This table gives calculated values, not measured ones: the formation energy, effective electron mass, band gap and effective hole mass of 10 crystals that contain phosphorus, obtained with rSCAN in VASP 6.6.1.

| crystal | formation energy (eV/atom) | electron mass (mₑ) | band gap (eV) | hole mass (mₑ) |
|---|---|---|---|---|
| MgPbP2 (I-42d) | -0.22 | 0.10 | 0.7 | 0.21 |
| GaBP2 (P-4m2) | -0.27 | 0.26 | 0.7 | 0.24 |
| Y2AsPO8 (I-4m2) | -3.02 | 0.65 | 5.1 | 3.46 |
| In3As2P (P3m1) | -0.37 | 0.02 | 0.3 | 0.06 |
| YPO4 (I4_1/amd) | -3.37 | 1.55 | 6.6 | 2.76 |
| CdSnP2 (P-4m2) | -0.15 | 0.04 | 0.3 | 0.10 |
| InBP2 (P-4m2) | -0.02 | 0.30 | 0.5 | 0.22 |
| CaMgPb2P4 (I-4) | -0.27 | 0.15 | 0.8 | 0.33 |
| B6Sb3AsP2 (P31m) | 0.13 | 0.34 | 0.4 | 0.31 |
| Al2GaInP4 (R3m) | -0.58 | 0.36 | 1.5 | 0.32 |

- Ranking the crystals by band gap and by effective hole mass gives broadly similar orders, with a larger band gap usually meaning a larger effective hole mass.
- MgPbP2 departs from this tendency: its band gap is larger than that of B6Sb3AsP2 (0.7 eV against 0.4 eV), yet its effective hole mass is smaller (0.21 mₑ against 0.31 mₑ).
- Y2AsPO8 has the largest effective hole mass in the table, at 3.46 mₑ, and In3As2P the smallest, at 0.06 mₑ.